The following values of the formation energy and maximum atomic spin moment refer to 11 crystals that contain cobalt and were obtained from PBEsol calculations performed with Quantum ESPRESSO 7.5.

```
crystal	structure	formation energy (eV/atom)	max. spin moment of an atom (μB)
Co6Rh	Cmcm	0.288	1.85
FeCoNi2	Pmmm	0.094	2.41
CoNiCu3Pt	P4mm	0.080	1.78
Co7Cu	P4/mmm	0.071	1.72
Co3Ni3Pt	R3m	0.048	1.78
CoNi2PdPt	Pm	0.032	1.92
FeCoSb4	P2/m	-0.132	0.58
Mn2CoRhGe2	P-6m2	-0.247	2.78
VCo6Si3Ge3	P6mm	-0.388	0.53
TiCo2BiO6	R3	-1.578	2.22
Sr2MnCoO6	P4/mmm	-2.083	2.19
```

No consistent relation between the maximum atomic spin moment and the formation energy can be seen in these data. At the upper end of the maximum atomic spin moment values stands Mn2CoRhGe2, with 2.78 μB. At the lower end stands VCo6Si3Ge3, with 0.53 μB.